**Results for crystals that contain scandium: entropy at 298 K, bulk modulus and Debye temperature**

The table covers 13 crystals that contain scandium. Their entropy at 298 K, bulk modulus and Debye temperature were obtained from calculations with PET-OMAD-S in UPET 0.3.1. The mean atomic mass follows directly from the composition and is not a calculated quantity.

```
crystal   structure  entropy at 298 K (J/(K·mol of atoms))  bulk modulus (GPa)  elastic Debye temperature (K)  mean atomic mass (u)
Sc2AlIn5     I4/mmm                                   39.0                  73                          253.9                    86
Sc2AgRh      P4/mmm                                   36.6                 114                          311.2                    75
Sc4Sb3P       Pm-3m                                   34.6                  73                          320.3                    72
Sc7Ti         P-6m2                                   33.5                  52                          356.6                    45
ScAs      rock salt                                   30.1                  89                          390.7                    60
Sc3PbB        Pm-3m                                   29.9                  80                          410.7                    71
YSc3S4        Pm-3m                                   26.4                 104                          453.1                    44
ScIn2N3       P-3m1                                   21.8                 177                          537.0                    53
YSc2InN4       R-3m                                   19.2                 177                          627.1                    44
Y2ScAlN4       R-3m                                   18.2                 184                          649.9                    38
ScNbO4         P2/c                                   17.7                 166                          523.5                    34
Sc3HfN4       Pm-3m                                   15.6                 206                          743.8                    46
Sc3AlN4        Imm2                                   15.1                 169                          657.5                    27
```

A higher Debye temperature mostly goes with a higher bulk modulus. Compare Sc3PbB and Sc2AgRh: Debye temperature 410.7 K and 311.2 K, bulk modulus 80 GPa and 114 GPa. Despite the higher Debye temperature, Sc3PbB has the lower bulk modulus. Splitting the table into the 5 crystals that contain nitrogen and the rest gives mean bulk moduli of 183 GPa and 94 GPa. Sc3HfN4 marks the upper end of the bulk modulus range with 206 GPa, and Sc7Ti the lower end with 52 GPa.